This table brings together 13 crystals of space group I4/mmm that contain oxygen and their bulk modulus and elastic constant C44. The numbers come from rigid-ion Morse calculations run in LAMMPS.

| crystal | bulk modulus (GPa) | C44 (GPa) |
|---|---|---|
| Ba3Zr2O7 | 131.01 | 39.10 |
| Ba3Sn2O7 | 117.35 | 40.88 |
| Sr2TiO4 | 118.12 | 48.46 |
| Ba2ZrO4 | 111.20 | 29.64 |
| Mg4ZnO5 | 171.97 | 108.41 |
| Mg4MnO5 | 158.42 | 97.31 |
| Ca4ZnO5 | 123.40 | 51.26 |
| Ba2TiO4 | 101.86 | 30.86 |
| Mg5Zn2O7 | 173.60 | 109.91 |
| Ba2SnO4 | 100.70 | 30.43 |
| Sr3Al2O6 | 119.95 | 51.04 |
| Sr2SiO4 | 132.22 | 51.53 |
| CaZn2O3 | 139.78 | 20.28 |

No crystal here goes above the bulk modulus of Mg5Zn2O7, which is 173.60 GPa, or below that of Ba2SnO4, which is 100.70 GPa. If you sort the crystals by elastic constant C44, the bulk modulus generally climbs along with it, if not at every single step. Not every crystal fits, though. Ba3Sn2O7 has a higher elastic constant C44 than CaZn2O3 (40.88 GPa against 20.28 GPa), yet a lower bulk modulus (117.35 GPa against 139.78 GPa). The mean bulk modulus is 168.00 GPa among the 3 crystals that contain magnesium, compared with 119.56 GPa among the rest.